Table of density of states near the Fermi level and defect formation energy for point defects in crystals that contain oxygen

Quantum ESPRESSO 7.5 was used with PBEsol for all entries. The table holds density of states near the Fermi level and defect formation energy. It covers 7 point defects in crystals that contain oxygen.

| crystal | crystal structure | defect | DOS within 0.4 eV of the Fermi level (states/eV per atom) | defect formation energy (eV) |
|---|---|---|---|---|
| Ta6O | C2/m | N interstitial, cell of 29 atoms | 0.5 | -2.4 |
| IrMoO5 | Amm2 | Ir vacancy, +1.2% biaxial strain in the (001) plane, cell of 27 atoms | 0.3 | 2.0 |
| PtMoO4 | Cmmm | O vacancy (next to 1 Mo and 2 Pt), cell of 23 atoms | 0.3 | 2.2 |
| NbIr2WO8 | Cmmm | O vacancy (next to 2 Ir and 1 Nb), cell of 23 atoms | 0.3 | 3.7 |
| TiNbPb2O6 | P4/mmm | O vacancy (next to 2 Nb), cell of 29 atoms | 0.3 | 5.2 |
| LiNb2O4 | Pnnm | O vacancy (4-fold site), cell of 27 atoms | 0.5 | 5.3 |
| Sr2TiTaO6 | P4/mmm | O vacancy (next to 2 Ti), cell of 29 atoms | 0.3 | 6.4 |

Among these crystals, the O vacancy in Sr2TiTaO6 has the highest defect formation energy. The N interstitial in Ta6O has the lowest one. The density of states near the Fermi level and the defect formation energy show no clear relation in this table. The defect energies are for neutral defects. The reference for exchanged atoms is the pure elements.